For 10 crystals of two elements, we collect here the formation energy, density and volume per atom as calculated with PET-OMat-S using UPET.

```
crystal    structure  formation energy (eV/atom)  density (g/cm³)  volume per atom (Å³)
Pt2Ru           Immm                        0.02            18.20                  14.9
ThAu            Cmcm                       −0.65            13.62                  26.1
Ni2Pd          P-3m1                        0.06             9.92                  12.5
BAs      zinc blende                       −0.01             5.09                  14.0
LiHg         WC type                       −0.27             8.35                  20.6
FeCo3           Pmmm                        0.02             8.72                  11.1
ThFe2         I4/mmm                        0.33             9.86                  19.3
LiAl          P4/mmm                       −0.11             1.82                  15.4
ZnCo          P6/mmm                        0.08             7.11                  14.5
ZnSn            Pbca                        0.09             6.35                  24.1
```

No obvious connection between the density and the volume per atom emerges from these values. A useful relation throughout is that density equals mean atomic mass over volume per atom. Taking the mass in u and the volume in Å³, a factor of 1.6605 converts the result to g/cm³. Ni2Pd and ThFe2 have nearly the same density (9.92 g/cm³ and 9.86 g/cm³), yet their volume per atom values differ clearly, at 12.5 Å³ and 19.3 Å³.